Listed below are the outward shift of the neighbours, maximum shift of a host atom and defect formation energy of 10 point defects in crystals that contain sulfur, each computed at the SevenNet-l3i5+D3(BJ) level with SevenNet 0.13.0.

\begin{tabular}{lrrrrr}
\hline
crystal & crystal structure & defect & mean outward shift of neighbours (Å) & max. shift of a host atom (Å) & defect formation energy (eV) \\
\hline
MgCdS2 & P3m1 & Mg vacancy, cell of 35 atoms & -0.104 & 0.244 & 4.82 \\
Mo4Se7S & P3m1 & Mo vacancy (site 1 of 4), cell of 35 atoms & -0.084 & 0.091 & 3.56 \\
WMoSe2S2 & Pm & Mo vacancy (next to 2 S and 4 Se), cell of 23 atoms & -0.070 & 0.103 & 4.01 \\
ZrTiSe2S2 & P3m1 & S vacancy (next to 3 Ti), −3\% biaxial strain in the (0001) plane, cell of 23 atoms & 0.141 & 0.142 & 2.93 \\
Al4Se3S & P3m1 & Se vacancy (site 3 of 3), cell of 31 atoms & -0.081 & 0.094 & 3.05 \\
W2Mo2Se7S & P3m1 & Mo vacancy (next to 3 S and 3 Se), cell of 35 atoms & -0.059 & 0.105 & 4.17 \\
Cd6Se5S & R3 & S-on-Se antisite (site 2 of 3), cell of 24 atoms & -0.090 & 0.092 & -0.22 \\
SnSeS & P3m1 & S vacancy (site 2 of 2), cell of 23 atoms & -0.011 & 0.675 & 1.66 \\
WS2 & P6\_3/mmc & S vacancy, cell of 23 atoms & 0.039 & 0.043 & 3.31 \\
In6Se5S & Cm & In vacancy (site 2 of 6), cell of 35 atoms & -0.787 & 1.405 & 1.67 \\
\hline
\end{tabular}

The defect formation energy ranged from -0.22 eV for the S-on-Se antisite in Cd6Se5S to 4.82 eV for the Mg vacancy in MgCdS2. The defect formation energy and the maximum shift of a host atom did not show any consistent trend with respect to each other in this set.

The mean defect formation energy was 3.91 eV among the 3 crystals that contain molybdenum and 2.46 eV among those that did not. The crystals the S vacancy in SnSeS and the In vacancy in In6Se5S had nearly the same defect formation energy (1.66 eV and 1.67 eV) but clearly different values of maximum shift of a host atom (0.675 Å and 1.405 Å).